Calculated shear modulus, maximum zone-centre phonon frequency without LO shift and Debye temperature for crystals that contain ruthenium

Here are 9 crystals that contain ruthenium with their shear modulus, maximum zone-centre phonon frequency without LO shift and Debye temperature. These values come from LDA calculations run in Quantum ESPRESSO.

```
crystal     structure  shear modulus (GPa)  max. phonon at Γ, no LO shift (cm⁻¹)  elastic Debye temperature (K)
RuP2             Pnnm                152.5                                 517.2                            665
Al2Ru            Fddd                114.8                                 475.6                            589
LiAl2Ru       Heusler                 67.1                                 457.5                            509
AlRu        CsCl type                120.1                                 327.1                            540
RuWSi    half-Heusler                 87.4                                 322.3                            376
RuMoSi   half-Heusler                 82.6                                 318.6                            430
VRuSi    half-Heusler                 40.1                                 298.1                            335
NbRuSi   half-Heusler                 57.3                                 272.5                            366
TiRu        CsCl type                118.8                                 233.1                            504
```

In this set, RuP2 has the highest maximum zone-centre phonon frequency without LO shift, 517.2 cm⁻¹, and TiRu the lowest, 233.1 cm⁻¹. Looking down the columns, crystals with a higher Debye temperature usually also show a higher maximum zone-centre phonon frequency without LO shift. For TiRu and RuWSi, the Debye temperature is 504 K and 376 K, and the maximum zone-centre phonon frequency without LO shift is 233.1 cm⁻¹ and 322.3 cm⁻¹. Here the crystal with the higher Debye temperature has the lower maximum zone-centre phonon frequency without LO shift, against the tendency.